Below are the elastic constant C33, volume per atom, shear modulus and maximum zone-centre phonon frequency without LO shift of 16 crystals of space group P-3m1, all calculated with r2SCAN in VASP.

| crystal | C33 (GPa) | volume per atom (Å³) | shear modulus (GPa) | max. phonon at Γ, no LO shift (cm⁻¹) |
|---|---|---|---|---|
| Sc2AlN3 | 505.18 | 10.39 | 158.9 | 718 |
| YSc2N3 | 407.58 | 12.52 | 146.8 | 634 |
| Sc2InN3 | 401.26 | 11.87 | 129.7 | 632 |
| CaMg2N2 | 193.33 | 13.08 | 83.7 | 521 |
| ScGaCu2O4 | 447.89 | 11.91 | 53.6 | 756 |
| Y2O3 | 184.94 | 13.54 | 52.3 | 503 |
| CaCd2P2 | 98.36 | 22.46 | 37.4 | 257 |
| SrSi2Ge2 | 80.63 | 22.92 | 32.6 | 330 |
| CaMg2Sb2 | 74.48 | 28.53 | 29.3 | 252 |
| Mg3As2 | 103.08 | 21.11 | 26.5 | 293 |
| CaCd2Sb2 | 72.27 | 29.01 | 22.0 | 167 |
| K2PtC2 | 343.22 | 23.76 | 19.5 | 1829 |
| Mg3Sb2 | 87.12 | 26.18 | 19.2 | 250 |
| Rb2PtC2 | 315.51 | 26.32 | 17.8 | 1824 |
| Mg3Bi2 | 78.62 | 27.76 | 17.0 | 241 |
| KTlBr2 | 30.57 | 36.75 | 6.8 | 129 |

Crystals with a larger volume per atom mostly have a lower shear modulus, though not in every case. CaMg2Sb2 and K2PtC2 go the other way. The volume per atom is 28.53 Å³ for CaMg2Sb2 and 23.76 Å³ for K2PtC2, so larger for CaMg2Sb2, but the shear modulus of CaMg2Sb2 is higher, 29.3 GPa against 19.5 GPa. Likewise, CaCd2Sb2 has a larger volume per atom than Rb2PtC2, 29.01 Å³ against 26.32 Å³, but a higher shear modulus, 22.0 GPa against 17.8 GPa. With one element moving down its group, as in Mg3As2 26.5 GPa, Mg3Sb2 19.2 GPa, Mg3Bi2 17.0 GPa, the shear modulus falls throughout. For Sc2InN3 and ScGaCu2O4, a similar volume per atom (11.87 Å³, 11.91 Å³) goes with a clearly different shear modulus (129.7 GPa, 53.6 GPa).